## Computed band gaps of crystals of space group I-4m2 that contain germanium

The table lists the band gaps of 7 crystals of space group I-4m2 that contain germanium, which we calculate with LDA in SIESTA. The crystal structures stem from an earlier relaxation with r2SCAN. The mean atomic mass does not come from the calculations. It follows from the formula.

```
crystal     mean atomic mass (u)  band gap (eV)
TiGeO4                        31            2.4
HfSi2GeO8                     36            1.4
HfSiGeSnO8                    44            0.7
HfGeSn2O8                     51            0.5
SiGe5                         65            0.3
Ge5Sn                         80            0.0
Ge5C                          63            0.0
```

The mean band gap is 1.2 eV among the 4 crystals that contain oxygen and 0.1 eV among the others. The table shows a tendency for the mean atomic mass to decrease as the band gap increases. A case that does not fit is the comparison of SiGe5 (band gap 0.3 eV, mean atomic mass 65 u) with Ge5C (band gap 0.0 eV, mean atomic mass 63 u), where the larger band gap is accompanied by a higher mean atomic mass.

We expect the band gaps calculated with LDA to be smaller than measured values in most cases.